**Longitudinal speed of sound, volume per atom, Poisson's ratio and transverse speed of sound for a set of crystals that contain oxygen**

In this exercise we work with 14 crystals that contain oxygen, whose longitudinal speed of sound, volume per atom, Poisson's ratio and transverse speed of sound were computed at the SevenNet-l3i5 level in SevenNet.

```json
[
  {"crystal": "Ba2HfGeO6", "structure": "P4/mmm", "longitudinal speed of sound (km/s)": 6.170, "volume per atom (Å³)": 13.8, "Poisson's ratio": 0.2287, "transverse speed of sound (km/s)": 3.66},
  {"crystal": "Ba2ZrNbO6", "structure": "P4/mmm", "longitudinal speed of sound (km/s)": 6.384, "volume per atom (Å³)": 14.9, "Poisson's ratio": 0.2831, "transverse speed of sound (km/s)": 3.51},
  {"crystal": "K3S2O", "structure": "P3", "longitudinal speed of sound (km/s)": 4.199, "volume per atom (Å³)": 27.0, "Poisson's ratio": 0.3783, "transverse speed of sound (km/s)": 1.86},
  {"crystal": "SrEuTi2O6", "structure": "Fm-3m", "longitudinal speed of sound (km/s)": 7.169, "volume per atom (Å³)": 12.2, "Poisson's ratio": 0.2621, "transverse speed of sound (km/s)": 4.07},
  {"crystal": "PbSbAsO6", "structure": "P-31c", "longitudinal speed of sound (km/s)": 4.965, "volume per atom (Å³)": 14.3, "Poisson's ratio": 0.3023, "transverse speed of sound (km/s)": 2.64},
  {"crystal": "Hf2SiSnO8", "structure": "Immm", "longitudinal speed of sound (km/s)": 6.627, "volume per atom (Å³)": 11.5, "Poisson's ratio": 0.2933, "transverse speed of sound (km/s)": 3.58},
  {"crystal": "LaSbO4", "structure": "Cmc2_1", "longitudinal speed of sound (km/s)": 5.692, "volume per atom (Å³)": 14.0, "Poisson's ratio": 0.2908, "transverse speed of sound (km/s)": 3.09},
  {"crystal": "MgAlGaO4", "structure": "Imma", "longitudinal speed of sound (km/s)": 8.089, "volume per atom (Å³)": 10.3, "Poisson's ratio": 0.2945, "transverse speed of sound (km/s)": 4.37},
  {"crystal": "MgScZnAl3O8", "structure": "R3m", "longitudinal speed of sound (km/s)": 8.561, "volume per atom (Å³)": 10.4, "Poisson's ratio": 0.2887, "transverse speed of sound (km/s)": 4.67},
  {"crystal": "BaSO3", "structure": "Pnma", "longitudinal speed of sound (km/s)": 3.934, "volume per atom (Å³)": 17.1, "Poisson's ratio": 0.3101, "transverse speed of sound (km/s)": 2.06},
  {"crystal": "Ca6SiGeO2", "structure": "P4/mmm", "longitudinal speed of sound (km/s)": 6.415, "volume per atom (Å³)": 21.2, "Poisson's ratio": 0.2705, "transverse speed of sound (km/s)": 3.60},
  {"crystal": "Ba2NbRuO6", "structure": "P4/mmm", "longitudinal speed of sound (km/s)": 6.171, "volume per atom (Å³)": 13.9, "Poisson's ratio": 0.2969, "transverse speed of sound (km/s)": 3.32},
  {"crystal": "LaScTa2O8", "structure": "Cm", "longitudinal speed of sound (km/s)": 4.538, "volume per atom (Å³)": 13.9, "Poisson's ratio": 0.2927, "transverse speed of sound (km/s)": 2.46},
  {"crystal": "LaAl2BiO6", "structure": "P4/mmm", "longitudinal speed of sound (km/s)": 6.853, "volume per atom (Å³)": 11.0, "Poisson's ratio": 0.2719, "transverse speed of sound (km/s)": 3.84}
]
```

Next, set longitudinal speed of sound against transverse speed of sound. On the whole, the crystals with a higher longitudinal speed of sound are those with a higher transverse speed of sound. Ba2ZrNbO6 runs against this trend. Its longitudinal speed of sound is higher than that of Ba2HfGeO6 (6.384 km/s against 6.170 km/s), yet its transverse speed of sound is lower (3.51 km/s against 3.66 km/s). Averaged over the 3 crystals that contain aluminium, the longitudinal speed of sound comes to 7.834 km/s, compared with 5.660 km/s for the rest.